# Progress table: distance to the site's neighbours and change in volume per atom of bismuth-doped crystals

In this round I calculated distance to the site's neighbours and change in volume per atom for 13 bismuth-doped crystals using VASP with r2SCAN, and I list the values here.

<table>
<tr><th>crystal</th><th>crystal structure</th><th>defect</th><th>mean distance to neighbours (Å)</th><th>change in volume (%)</th></tr>
<tr><td>NbTe2</td><td>C2/m</td><td>Bi-doped, cell of 27 atoms</td><td>2.935</td><td>-0.363</td></tr>
<tr><td>ZnCu2SiTe4</td><td>I-42m</td><td>Bi-doped, cell of 32 atoms</td><td>2.646</td><td>0.287</td></tr>
<tr><td>Mg2Cd2Te3Se</td><td>R3m</td><td>Bi-doped, cell of 32 atoms</td><td>2.848</td><td>0.347</td></tr>
<tr><td>Ca2Nb2O7</td><td>Fd-3m</td><td>Bi-doped, cell of 44 atoms</td><td>2.273</td><td>0.582</td></tr>
<tr><td>InP</td><td>rock salt</td><td>Bi-doped, cell of 32 atoms</td><td>2.818</td><td>1.125</td></tr>
<tr><td>Cu2ZnSnSe4</td><td>I-4</td><td>Bi-doped, cell of 32 atoms</td><td>2.759</td><td>1.301</td></tr>
<tr><td>Si4Ge3Sn2C3</td><td>P3m1</td><td>Bi-doped, cell of 36 atoms</td><td>2.423</td><td>1.516</td></tr>
<tr><td>CdSnAs2</td><td>P-4m2</td><td>Bi-doped, cell of 32 atoms</td><td>2.880</td><td>1.928</td></tr>
<tr><td>ZnS</td><td>P3m1</td><td>Bi-doped, cell of 48 atoms</td><td>2.614</td><td>2.099</td></tr>
<tr><td>ZrPdAs</td><td>P-62m</td><td>Bi-doped, cell of 27 atoms</td><td>2.893</td><td>2.642</td></tr>
<tr><td>SiGe7</td><td>P3m1</td><td>Bi-doped, cell of 32 atoms</td><td>2.704</td><td>3.502</td></tr>
<tr><td>Ba2HfTiO6</td><td>Fm-3m</td><td>Bi-doped, cell of 40 atoms</td><td>2.148</td><td>3.949</td></tr>
<tr><td>MoSi2</td><td>P6_222</td><td>Bi-doped, cell of 27 atoms</td><td>2.766</td><td>4.318</td></tr>
</table>

Knowing the change in volume per atom of a crystal here tells me little about its distance to the site's neighbours. Of the crystals in the table, Bi-doped NbTe2 has the largest distance to the site's neighbours (2.935 Å) and Bi-doped Ba2HfTiO6 the smallest distance to the site's neighbours (2.148 Å).